# Calculated minimum optical phonon frequency and band gap of crystals that contain calcium

Using CP2K 2026.2 at the PBE level, the minimum optical phonon frequency and band gap were worked out for 9 crystals that contain calcium, as the table shows.

| crystal | min. optical phonon at Γ (cm⁻¹) | band gap (eV) |
|---|---|---|
| Ca4AlBi (P4mm) | 67.54 | 0.0 |
| Ca2Sc2As2C (P-6m2) | 75.23 | 0.0 |
| Ca2CuAsO4 (P4/mmm) | -236.37 | 0.0 |
| Ca2CuBiO4 (P4/mmm) | -187.59 | 0.0 |
| BaCaIN (Pmm2) | 26.10 | 0.0 |
| CaZnO2 (P-6m2) | -143.75 | 0.7 |
| CaTi2PbO6 (I-42m) | -162.51 | 1.8 |
| Ca2ZrTiO6 (I4/m) | -133.69 | 2.9 |
| CaSO4 (F-43m) | 31.59 | 5.1 |

Among these crystals, Ca2Sc2As2C had the highest minimum optical phonon frequency, at 75.23 cm⁻¹, and Ca2CuAsO4 the lowest, at -236.37 cm⁻¹. There was no obvious pattern connecting the minimum optical phonon frequency to the band gap in this set. For the 6 crystals that contain oxygen, the average minimum optical phonon frequency was -138.72 cm⁻¹. The remaining crystals averaged 56.29 cm⁻¹. With PBE, band gaps usually come out smaller than the measured ones. The phonon table followed the usual practice of writing imaginary frequencies as negative numbers. Wherever one appeared, it indicated that the structure was not stable in this form. These results did not reveal which crystals could be made in practice. Some of them existed only on paper.